## Degree of spin polarisation near the Fermi level and Young's modulus of crystals that contain iron from calculation

All values of degree of spin polarisation near the Fermi level and Young's modulus in the table refer to 14 crystals that contain iron and were computed with the unnamed code at the PBEsol level.

```
crystal         structure  degree of spin polarisation (%)  Young's modulus (GPa)
FeIr3          Cu3Au type                             2.27                 593.69
Fe2IrSn             F-43m                             9.95                 111.43
LiFe3          Cu3Au type                            13.12                 159.66
ScFe2         cubic Laves                            16.92                 188.70
Fe2CoGe             F-43m                            30.27                 230.57
Ba2MnFeO6          P4/mmm                            49.99                 252.05
Fe2Co3Pt3            Fmmm                            52.13                 288.39
Fe2CoNi5             Pmmm                            53.87                 295.23
Ba2Fe2Se2OF2       I4/mmm                            55.32                  88.74
FeRu2Sn           Heusler                            56.80                 253.28
SrFeO2             P4/mmm                            58.79                 192.66
Fe6Ge2C             P-62m                            59.28                 214.07
Fe3Ag          Cu3Au type                            63.30                 167.61
Fe2Co3Pd3            Fmmm                            67.74                 253.01
```

Within this table, the Young's modulus and the degree of spin polarisation near the Fermi level show no clear relation to each other.